Here we look at 11 arsenic-doped crystals. For each one, the change in volume per atom, maximum gap near the Fermi level, substitution energy and distance to the site's neighbours were computed with PBEsol, using the unnamed code, and the results are collected in the table.

| crystal | crystal structure | defect | change in volume (%) | max. gap near the Fermi level (eV) | substitution energy (eV) | mean distance to neighbours (Å) |
|---|---|---|---|---|---|---|
| ZnAl2O4 | spinel | As-doped, cell of 56 atoms | 1.7 | 2.533 | 6.5 | 2.11 |
| SnO2 | Pa-3 | As-doped, cell of 24 atoms | 9.3 | 0.498 | 6.2 | 2.26 |
| SiC | P6_3mc | As-doped, cell of 72 atoms | 2.0 | 1.890 | 3.9 | 2.20 |
| ZnCN2 | I-42d | As-doped, cell of 32 atoms | 5.1 | 2.647 | 2.4 | 1.79 |
| Cd5HgS6 | P3m1 | As-doped, cell of 36 atoms | 0.6 | 0.454 | 2.4 | 2.57 |
| ZnGaNO | Pca2_1 | As-doped, cell of 32 atoms | 4.6 | 0.864 | 2.3 | 2.30 |
| In2O3 | R-3c | As-doped, cell of 30 atoms | -0.1 | 0.409 | 2.1 | 2.16 |
| Mg2Pb4Se3S3 | Cm | As-doped, cell of 24 atoms | 0.0 | 0.225 | 1.7 | 2.93 |
| IrSnSe | P2_1/c | As-doped, cell of 36 atoms | -0.8 | 0.365 | 0.7 | 2.56 |
| CaP | P-62m | As-doped, cell of 72 atoms | 0.2 | 0.254 | 0.1 | 2.41 |
| Sr3SiO | Pnma | As-doped, cell of 40 atoms | -0.4 | 0.276 | -1.3 | 3.36 |

In this table, substitution energy and maximum gap near the Fermi level tend to move in the same direction, with a higher substitution energy in most cases pairing with a larger maximum gap near the Fermi level. As-doped SnO2 and As-doped ZnCN2 run against this tendency. As-doped SnO2 has the higher substitution energy of the two (6.2 eV and 2.4 eV), while its maximum gap near the Fermi level is smaller (0.498 eV and 2.647 eV). For substitution energy, the table runs from -1.3 eV for As-doped Sr3SiO up to 6.5 eV for As-doped ZnAl2O4. These are neutral defects. Their energies are for exchanging atoms with the pure elements.